Crystals of space group Pa-3: band gaps

The table contains 6 crystals of space group Pa-3 together with their band gaps, which were calculated with PBE in CP2K. Before these calculations, all structures had been relaxed with PBEsol. Unlike the other columns, the mean atomic mass did not come from the calculations, since it follows from the formula alone.

| crystal | band gap (eV) | mean atomic mass (u) |
|---|---|---|
| CuSe2 | 0.0 | 74 |
| PtSb2 | 0.0 | 146 |
| PtBi2 | 0.0 | 204 |
| PtAs2 | 0.3 | 115 |
| NiN2O6 | 1.8 | 20 |
| ZnN2O6 | 3.5 | 21 |

Splitting the table into the 3 crystals that contain platinum and the rest gave a mean band gap of 0.1 eV for the first group and 1.8 eV for the second. I found that a larger band gap usually went together with a lower mean atomic mass. An exception to this was PtAs2: its band gap (0.3 eV) was larger than that of CuSe2 (0.0 eV), but its mean atomic mass (115 u) was higher than that of CuSe2 (74 u).